Listed here are the defect formation energy and maximum gap near the Fermi level of 11 gallium vacancies. All values were obtained from PBEsol calculations run in VASP.

```
crystal     crystal structure                                                                 defect  defect formation energy (eV)  max. gap near the Fermi level (eV)
Al3GaO6                    R3                                           Ga vacancy, cell of 39 atoms                          9.07                               4.548
SrLaGaO4                 I4mm                                           Ga vacancy, cell of 34 atoms                          8.50                               3.009
GaAlN2                     Cm                             Ga vacancy (site 2 of 3), cell of 35 atoms                          7.65                               2.162
GaAgO2                   R-3m                                           Ga vacancy, cell of 27 atoms                          7.68                               1.137
Al2Ga2As3P              P-4m2  Ga vacancy, +0.5% biaxial strain in the (001) plane, cell of 31 atoms                          3.44                               0.945
Ga2AsP                   Cmm2                             Ga vacancy (site 4 of 4), cell of 31 atoms                          3.68                               0.839
AlGa2As3                 Imm2                                           Ga vacancy, cell of 29 atoms                          3.56                               0.758
Ga2InAsP2                Imm2                                           Ga vacancy, cell of 29 atoms                          3.80                               0.673
Al4GaSb5                  R3m                                           Ga vacancy, cell of 39 atoms                          2.20                               0.572
Al3Ga2As5                 R3m                             Ga vacancy (site 1 of 2), cell of 29 atoms                          3.44                               0.489
MnGa2S4                   I-4                             Ga vacancy (site 1 of 2), cell of 34 atoms                          3.78                               0.464
```

In terms of maximum gap near the Fermi level, the Ga vacancy in Al3GaO6 comes out on top with 4.548 eV, and the Ga vacancy in MnGa2S4 at the bottom with 0.464 eV. Maximum gap near the Fermi level and defect formation energy follow each other loosely: the crystals with a larger maximum gap near the Fermi level are mostly those with a higher defect formation energy. Exceptions exist, such as the Ga vacancy in Al2Ga2As3P compared with the Ga vacancy in MnGa2S4. The maximum gap near the Fermi level of the Ga vacancy in Al2Ga2As3P (0.945 eV) is larger than that of the Ga vacancy in MnGa2S4 (0.464 eV), but its defect formation energy (3.44 eV) is lower than 3.78 eV.

Only neutral defects are considered. Their energies are for atoms exchanged with the pure elements.